### Crystals that contain selenium with their calculated volume per atom and formation energy

This table gives calculated volume per atom and formation energy for 11 crystals that contain selenium. The method is PBE+D3(BJ), and the calculations were done in the unnamed code.

```
crystal             volume per atom (Å³)  formation energy (eV/atom)
W2Te3Se (P3m1)                      23.1                      −0.171
HfTeSe (Cm)                         26.9                      −1.058
ZrTiSe4 (P2/m)                      22.4                      −1.215
ZrTiTeSe3 (Pm)                      23.6                      −1.102
TaMoTe2Se2 (P-6m2)                  22.4                      −0.431
Ga4Te3Se (P-6m2)                    28.6                      −0.352
ZrHf3Te3Se3S2 (Cm)                  25.5                      −1.221
P4SeS5 (Cm)                         19.1                      −0.120
BiSbTe2Se (P2_1/m)                  31.0                      −0.219
NbFeSe4 (Cm)                        19.6                      −0.574
NbMoSeS3 (P3m1)                     18.6                      −0.982
```

The formation energy is highest for P4SeS5, at −0.120 eV/atom, and lowest for ZrHf3Te3Se3S2, at −1.221 eV/atom. Sorted by formation energy, the crystals show no orderly pattern in their volumes per atom. Taken as a group, the 3 crystals that contain zirconium have a mean formation energy of −1.179 eV/atom. The remaining crystals have a mean of −0.488 eV/atom.